Below are 13 crystals of space group P2/m that contain sulfur with their volume per atom and lattice parameter b. All values come from PBE+D3(BJ) calculations run in VASP.

| crystal | volume per atom (Å³) | b (Å) |
|---|---|---|
| Sn2Se3S | 24.8 | 3.8001 |
| ZrSeS | 23.1 | 3.6875 |
| TaBiS4 | 22.6 | 3.6180 |
| Zr2TiSnS8 | 21.1 | 3.5775 |
| GaAsSe2S2 | 20.0 | 3.5663 |
| Zr2HfTaS8 | 20.7 | 3.5341 |
| InAsS4 | 20.5 | 3.5293 |
| NbPtS4 | 18.8 | 3.4933 |
| ZrTaNbPtS8 | 19.4 | 3.4654 |
| ZrHfNb2S8 | 19.7 | 3.4461 |
| PtWS4 | 18.3 | 3.3932 |
| TiVS4 | 16.9 | 3.2390 |
| VCrS4 | 16.1 | 3.1981 |

Crystals with a larger lattice parameter b mostly have a larger volume per atom as well. An exception appears with NbPtS4, whose lattice parameter b of 3.4933 Å exceeds that of ZrHfNb2S8 (3.4461 Å). Its volume per atom, 18.8 Å³, is nevertheless smaller than that of ZrHfNb2S8, 19.7 Å³. At the two ends of the lattice parameter b range are Sn2Se3S, with 3.8001 Å, and VCrS4, with 3.1981 Å.